# Crystals that contain fluorine: maximum zone-centre phonon frequency without LO shift, minimum optical phonon frequency and minimum direct gap

Here we look at 9 crystals that contain fluorine. Their maximum zone-centre phonon frequency without LO shift, minimum optical phonon frequency and minimum direct gap were calculated with PBEsol+D3, using SIESTA 5.4.2, and are collected in the table.

| crystal | structure | max. phonon at Γ, no LO shift (cm⁻¹) | min. optical phonon at Γ (cm⁻¹) | minimum direct gap (eV) |
|---|---|---|---|---|
| NaAgF2 | R-3m | 309.73 | 71.7 | 1.60 |
| Li4NF | I4_1/a | 665.28 | 122.5 | 2.37 |
| ZnCdF4 | Cmmm | 503.58 | -66.8 | 3.17 |
| BaIF | P4/nmm | 252.72 | 69.1 | 4.01 |
| BaBrF | P4/nmm | 274.96 | 76.0 | 5.04 |
| BaClF | P4/nmm | 287.37 | 79.8 | 5.67 |
| BaF2 | fluorite | 248.63 | 195.1 | 6.97 |
| SrF2 | fluorite | 284.71 | 226.5 | 7.00 |
| CaF2 | fluorite | 328.36 | 255.8 | 7.52 |

On the whole, a higher minimum optical phonon frequency goes with a larger minimum direct gap in this table. A case that runs against it is NaAgF2, whose minimum optical phonon frequency of 71.7 cm⁻¹ exceeds the -66.8 cm⁻¹ of ZnCdF4, while its minimum direct gap of 1.60 eV is smaller than the value for ZnCdF4, 3.17 eV. Looking down the minimum direct gap column, the largest value belongs to CaF2 (7.52 eV) and the smallest to NaAgF2 (1.60 eV). Consider CaF2 7.52 eV, SrF2 7.00 eV, BaF2 6.97 eV. Here a single element moves down its group, and the minimum direct gap becomes smaller at each step. A word on reading the table: the phonon frequencies shown as negative are imaginary frequencies. They show that this form of the structure is not stable.